Volume per atom, longitudinal speed of sound, Poisson's ratio and shear modulus across crystals of two elements

For 13 crystals of two elements we calculated the volume per atom, longitudinal speed of sound, Poisson's ratio and shear modulus with r2SCAN+rVV10 in VASP, and the table collects those values.

```
crystal             volume per atom (Å³)  longitudinal speed of sound (km/s)  Poisson's ratio  shear modulus (GPa)
Fe4N (Pm-3m)                       10.88                                5.73            0.446                23.25
ScN (NiAs type)                    11.74                                9.58            0.226               135.53
HgF2 (fluorite)                    14.18                                3.86            0.411                20.90
SnSb (rock salt)                   28.54                                3.84            0.281                31.32
ScIn3 (Cu3Au type)                 22.43                                3.80            0.320                27.54
HfO2 (fluorite)                    10.57                                6.39            0.306               125.78
Cu2O (Pn-3m)                       12.74                                4.65            0.486                 3.64
TiNi3 (Cu3Au type)                 11.33                                6.67            0.285               109.65
Au3Pd (P-6m2)                      16.75                                3.51            0.411                32.13
ScN (zinc blende)                  14.48                                7.94            0.360                46.62
ScS (NiAs type)                    17.94                                7.52            0.231                70.59
SnO2 (Pa-3)                        11.04                                7.25            0.283               120.41
TiC (rock salt)                    10.11                               10.37            0.206               195.42
```

- For shear modulus, the two ends are TiC at 195.42 GPa and Cu2O at 3.64 GPa.
- Now compare Poisson's ratio with shear modulus: crystals with a higher Poisson's ratio mostly have a lower shear modulus.
- If you compare HfO2 with SnSb, it goes against the trend. HfO2 has the higher Poisson's ratio (0.306 against 0.281), and still its shear modulus (125.78 GPa) is higher than that of SnSb (31.32 GPa).
- If you look at SnSb and SnO2, the Poisson's ratio is close, 0.281 versus 0.283, but the shear modulus is 31.32 GPa versus 120.41 GPa, which is a clear difference.